# Table of minimum direct gap and formation energy for crystals that contain oxygen

The table below gives the minimum direct gap and formation energy of 14 crystals that contain oxygen, which I calculated with PBE+D3(BJ) in Quantum ESPRESSO. Unlike the other columns, the mean atomic mass is fixed by the formula.

| crystal | minimum direct gap (eV) | formation energy (eV/atom) | mean atomic mass (u) |
|---|---|---|---|
| La2O3 (P6/mmm) | 2.0 | -3.2031 | 65.2 |
| AlHO2 (Cmc2_1) | 5.5 | -2.3443 | 15.0 |
| AlHO2 (Pnnm) | 6.1 | -2.3244 | 15.0 |
| AlInO3 (R3m) | 0.7 | -1.9250 | 38.0 |
| Si2CO2 (I-4m2) | 2.8 | -1.5768 | 20.0 |
| GeO2 (P4_2/nmc) | 2.3 | -1.4866 | 34.9 |
| Li3AuH4O4 (Cm) | 2.9 | -1.2775 | 23.8 |
| CdBiClO2 (P2_1/m) | 3.1 | -1.2592 | 77.8 |
| Zn2SO4 (P2/c) | 3.2 | -1.1689 | 32.4 |
| CdSnO2 (P2_1/m) | 1.0 | -1.1212 | 65.8 |
| H2O (Cmc2_1) | 5.8 | -1.0806 | 6.0 |
| H2O (P4_2nm) | 5.5 | -1.0330 | 6.0 |
| CdPbO2 (P2_1/m) | 0.9 | -0.9267 | 87.9 |
| Bi2SeO2 (R-3m) | 1.5 | -0.7666 | 105.8 |

- The minimum direct gap ranges from 0.7 eV for AlInO3 to 6.1 eV for AlHO2 (Pnnm).
- I see a general tendency for the mean atomic mass to decrease as the minimum direct gap increases.
- CdBiClO2 and AlInO3 go against this: CdBiClO2 has the larger minimum direct gap of the two (3.1 eV against 0.7 eV), yet its mean atomic mass is higher (77.8 u against 38.0 u).
- I find a mean minimum direct gap of 5.2 eV for the 5 crystals that contain hydrogen and of 1.9 eV for the remainder.